### Computed values of maximum zone-centre phonon frequency without LO shift, density, minimum optical phonon frequency and mean nearest-neighbour distance in crystals of space group P4mm

This table covers 13 crystals of space group P4mm. For each crystal it gives maximum zone-centre phonon frequency without LO shift, density, minimum optical phonon frequency and mean nearest-neighbour distance. The values come from PBEsol calculations run in VASP 6.6.1.

```
crystal    max. phonon at Γ, no LO shift (cm⁻¹)  density (g/cm³)  min. optical phonon at Γ (cm⁻¹)  mean nearest-neighbour distance (Å)
NaSbO2                                   425.34            4.928                              188                               2.1394
TiAlNiRu                                 410.62            7.422                              171                               2.5533
Nb2Si2CN                                 639.54            6.505                              147                               2.0538
NiIrSi2                                  409.89           10.134                              142                               2.3546
CaTiO3                                   651.73            3.880                              135                               1.9748
TaAl3Ru2                                 424.08            8.984                              116                               2.5731
MnAl2Mo3                                 355.14            7.693                              113                               2.5906
SrTaNO2                                  707.27            7.859                              103                               2.0957
CoNiPdPt                                 254.36           13.638                              102                               2.6016
ZnPdRuPb                                 187.06           12.403                               87                               2.7050
Ti2SnPbO6                                753.17            6.634                               76                               1.9681
InAuSn2                                  115.88            9.793                               34                               3.0447
Ti2SiPbO6                                830.07            5.360                              −71                               1.9108
```

Of all crystals in the table, InAuSn2 has the largest mean nearest-neighbour distance, with 3.0447 Å. Ti2SiPbO6 has the smallest, with 1.9108 Å. Crystals with a higher maximum zone-centre phonon frequency without LO shift mostly have a smaller mean nearest-neighbour distance. Compare TaAl3Ru2 with NiIrSi2. The maximum zone-centre phonon frequency without LO shift is 424.08 cm⁻¹ for TaAl3Ru2 and 409.89 cm⁻¹ for NiIrSi2, so it is higher for TaAl3Ru2. The mean nearest-neighbour distance is 2.5731 Å for TaAl3Ru2 and 2.3546 Å for NiIrSi2, which is larger for TaAl3Ru2.

The phonon table lists imaginary frequencies as negative numbers. Where such a value appears, the structure is not stable as given.